Substitution energy, distance to the site's neighbours and change in volume per atom of point defects in crystals that contain cadmium

For 15 point defects in crystals that contain cadmium, the table gives the substitution energy, distance to the site's neighbours and change in volume per atom as obtained from r2SCAN calculations carried out with the unnamed code.

| crystal | crystal structure | defect | substitution energy (eV) | mean distance to neighbours (Å) | change in volume (%) |
|---|---|---|---|---|---|
| Cd6Se5S | R3 | Mg-doped, cell of 24 atoms | −1.412 | 2.57 | −0.76 |
| CdCu2SnSe4 | I-42m | Al-doped, cell of 32 atoms | −1.321 | 2.41 | −1.82 |
| CdAg2SnSe2S2 | Fmm2 | O-doped, cell of 32 atoms | −0.476 | 2.25 | −2.58 |
| Zn7CdS8 | P3m1 | Li-doped, cell of 64 atoms | −0.110 | 2.36 | −1.03 |
| Cd5HgO6 | C2/m | Zn-doped, cell of 36 atoms | −0.106 | 2.22 | −1.29 |
| Cd3Pd | Cu3Au type | Pt-doped, cell of 32 atoms | 0.072 | 2.97 | 0.00 |
| Cd3Hg3Te4Se2 | Cm | Cl-doped, cell of 24 atoms | 0.173 | 3.02 | 2.72 |
| Sc6InCd | P-6m2 | Al-doped, cell of 48 atoms | 0.246 | 3.14 | −0.56 |
| CdCu2GeSe4 | I-42m | P-doped, cell of 32 atoms | 0.905 | 2.31 | −0.90 |
| Zn4Cd2Te3S3 | Cm | I-doped, cell of 36 atoms | 0.986 | 2.88 | 1.29 |
| Zn2CdTe3 | P3m1 | Cu-doped, cell of 24 atoms | 1.299 | 2.59 | −1.37 |
| CdSe | rock salt | Ag-doped, cell of 32 atoms | 1.491 | 2.86 | −0.47 |
| CdO | rock salt | Cu-doped, cell of 32 atoms | 1.785 | 2.22 | −1.23 |
| Cd3Se2S | Cm | As-doped, cell of 36 atoms | 2.366 | 2.63 | 0.68 |
| CdS | wurtzite | Ag-doped, cell of 36 atoms | 2.397 | 2.52 | −0.48 |

On the whole, the change in volume per atom is larger where the distance to the site's neighbours is larger. An exception is found in Al-doped Sc6InCd and As-doped Cd3Se2S, where the crystal with the larger distance to the site's neighbours, Al-doped Sc6InCd (3.14 Å against 2.63 Å), has the smaller change in volume per atom, −0.56 % against 0.68 %. A further exception is found for Cu-doped Zn2CdTe3 and P-doped CdCu2GeSe4. The distance to the site's neighbours of Cu-doped Zn2CdTe3 is larger (2.59 Å against 2.31 Å), yet its change in volume per atom is smaller (−1.37 % against −0.90 %). The 3 crystals that contain tellurium have a mean distance to the site's neighbours of 2.83 Å, compared with 2.54 Å for the rest. Each defect is neutral, and its energy is given for atoms exchanged with the pure elements.